**Point defects in crystals that contain barium: maximum atomic spin moment and maximum gap near the Fermi level**

This table holds calculated maximum atomic spin moment and maximum gap near the Fermi level of 10 point defects in crystals that contain barium. Method: PBEsol, program: Quantum ESPRESSO 7.5.

| crystal | crystal structure | defect | max. spin moment of an atom (μB) | max. gap near the Fermi level (eV) |
|---|---|---|---|---|
| BaF2 | fluorite | Li interstitial, cell of 25 atoms | 0.031 | 5.93 |
| BaGaBH2O3 | P6_3/m | 16.7% Ge | 0.070 | 2.28 |
| BaSb2O6 | P-31m | Si-doped, cell of 27 atoms | 0.133 | 2.77 |
| BaInBO3F2 | P-62c | Zn-doped, cell of 48 atoms | 0.135 | 2.83 |
| BaSi6N8 | Imm2 | 6.25% C | 0.340 | 1.91 |
| BaSrPI | R3m | Ba vacancy, cell of 27 atoms | 0.344 | 1.26 |
| BaSrTi2O6 | I4mm | N-doped, cell of 40 atoms | 0.497 | 1.20 |
| Ba2SrTi3O9 | Amm2 | 11.1% N | 0.561 | 0.93 |
| BaZrO3 | I4/mcm | N-doped, cell of 30 atoms | 0.597 | 2.17 |
| Ba2TiMnO6 | Fm-3m | Ba vacancy, cell of 29 atoms | 1.966 | 0.45 |

Where the maximum atomic spin moment is larger, the maximum gap near the Fermi level is usually smaller. Compare Zn-doped BaInBO3F2 and BaGaBH2O3 with 16.7% Ge: the maximum atomic spin moment is larger for Zn-doped BaInBO3F2 (0.135 μB, against 0.070 μB), but the maximum gap near the Fermi level is larger (2.83 eV, against 2.28 eV). The 3 crystals that contain titanium have a mean maximum atomic spin moment of 1.008 μB, the others one of 0.236 μB.